For 15 crystals that contain germanium we calculated the band gaps with AM05 in Quantum ESPRESSO 7.5, and the table collects the results. One thing to keep in mind is that the structures were relaxed with PBEsol before these calculations were done. Unlike the other columns, the mean atomic mass is fixed by the formula alone.

```
crystal	structure	mean atomic mass (u)	band gap (eV)
Si2GeO6	C222	24.98	4.7
ZrSi2GeO8	P1	29.00	4.6
GeO2	I-42d	34.88	3.8
Mg2TiGeO6	R3	26.51	3.3
Si2GeSnO8	Immm	31.29	2.4
GeO2	I4_1/amd	34.88	2.3
HfGeO4	Pmn2_1	52.52	2.1
TiGeO4	Pmn2_1	30.75	1.6
Si5Ge3	P-43m	44.79	0.4
W2Si3Ge	Amm2	87.43	0.0
Ni2PtSi2Ge	Pm	73.54	0.0
Hf3Co3SiGe2	P-62m	98.40	0.0
Nb3Co3SiGe2	P-62m	69.87	0.0
Pd2SiGe	P2_1/m	78.39	0.0
Ni2IrSi2Ge	Pm	73.07	0.0
```

Averaged over the 8 crystals that contain oxygen, the band gap is 3.1 eV. Over the remaining crystals it is 0.1 eV. In general, a higher mean atomic mass comes with a smaller band gap in this table, with some exceptions. GeO2 (I-42d) and TiGeO4 go against the trend. GeO2 (I-42d) has the higher mean atomic mass of the two (34.88 u versus 30.75 u), but its band gap of 3.8 eV is larger than the 1.6 eV we get for TiGeO4. These results say nothing about whether every crystal here can be made. Some are known only on paper.